For 12 films with (11-20) faces, we calculated the ionisation energy and band gap with LDA, using SIESTA, and collect the results here. The structures had been relaxed beforehand with PBEsol.

| crystal | crystal structure | film | ionisation energy (eV) | band gap (eV) |
|---|---|---|---|---|
| LiGaS2(11-20) | P3m1 | 3.8 Å | 6.644 | 3.2 |
| Al2O3(11-20) | R3m | 4.5 Å | 6.756 | 2.8 |
| InF3(11-20) | R-3c | 10.8 Å | 9.745 | 2.6 |
| Si3Sn(11-20) | P3m1 | 6.0 Å, H-capped | 5.193 | 2.0 |
| AlGa2N3(11-20) | P3m1 | 6.3 Å | 6.019 | 2.0 |
| AlGaInAs3(11-20) | P3m1 | 4.1 Å | 5.439 | 1.7 |
| Ga2AsP(11-20) | R3m | 3.9 Å | 5.456 | 1.7 |
| MgGaInO4(11-20) | R3m | 5.0 Å | 5.987 | 1.5 |
| Al2GaIn2As5(11-20) | R3m | 8.3 Å | 5.255 | 1.1 |
| InN(11-20) | wurtzite | 7.1 Å | 5.632 | 0.6 |
| In3Sb2As(11-20) | P3m1 | 6.8 Å | 4.823 | 0.3 |
| Si3SnC4(11-20) | P3m1 | 8.0 Å | 5.099 | 0.2 |

On the whole, entries whose band gap is larger also show a higher ionisation energy. Compare Si3Sn(11-20) and InN(11-20): Si3Sn(11-20) has the larger band gap, 2.0 eV against 0.6 eV, yet its ionisation energy of 5.193 eV is lower than the 5.632 eV found for InN(11-20).